Computed degree of spin polarisation near the Fermi level, net spin moment per atom and density of states near the Fermi level across crystals that contain platinum

Here we present degree of spin polarisation near the Fermi level, net spin moment per atom and density of states near the Fermi level for 12 crystals that contain platinum, all calculated with r2SCAN in the unnamed plane-wave code.

```
crystal,degree of spin polarisation (%),net moment per atom (μB),DOS within 0.2 eV of the Fermi level (states/eV per atom)
MnCo5Pt2 (I4/mmm),46.68,1.77,0.535
Al2CoPt (Heusler),40.49,0.31,0.192
Fe2CoPt2 (I4mm),54.96,1.81,0.495
MnPt (CsCl type),31.76,2.29,0.444
Co2Pt2GePb (P-6m2),28.44,0.60,0.464
CoNi2PtRu4 (P4/mmm),6.98,0.61,1.043
Mn3AlPt4 (Im-3m),16.20,1.72,0.482
FeCoPt2 (F-43m),58.69,1.45,0.790
Mn2Pt3Ir3B2 (P4mm),10.29,1.02,0.380
Fe2PtPb (F-43m),22.43,1.49,0.473
Mn3Co3Pt2 (P4mm),39.17,2.28,0.533
VPt3 (I4/mmm),43.20,0.26,0.759
```

The net spin moment per atom ranges from 0.26 μB for VPt3 to 2.29 μB for MnPt. We find no clear connection between the degree of spin polarisation near the Fermi level and the net spin moment per atom in this set. On average, the net spin moment per atom is 1.82 μB for the 5 crystals that contain manganese and 0.93 μB for the others. The calculations say nothing about whether each of these crystals can be made, and a few are so far only on paper.